Listed below are 9 crystals that contain lead with their volume per atom and band gap, all calculated with PBE using VASP.

```
crystal,structure,volume per atom (Å³),band gap (eV)
SiPbO3,cubic perovskite,10.5,1.232
ScTaPb2O6,Fm-3m,13.8,2.593
CaZr2PbO6,Pmm2,14.8,3.290
Li7Pb2,Cmmm,18.6,0.000
ZrPbBiN,P3m1,25.2,0.000
ZnPbAsP,I2_12_12_1,26.2,0.000
Pb4TeSe2S,R3m,30.5,0.540
HgPb3Te2S2,P4/mmm,30.6,0.000
Cs4PbCl6,R-3c,40.1,4.277
```

In this set, the band gap does not follow the volume per atom in any clear way.

A calculated result does not prove that a crystal can be made. Some of the crystals in this set exist only on paper.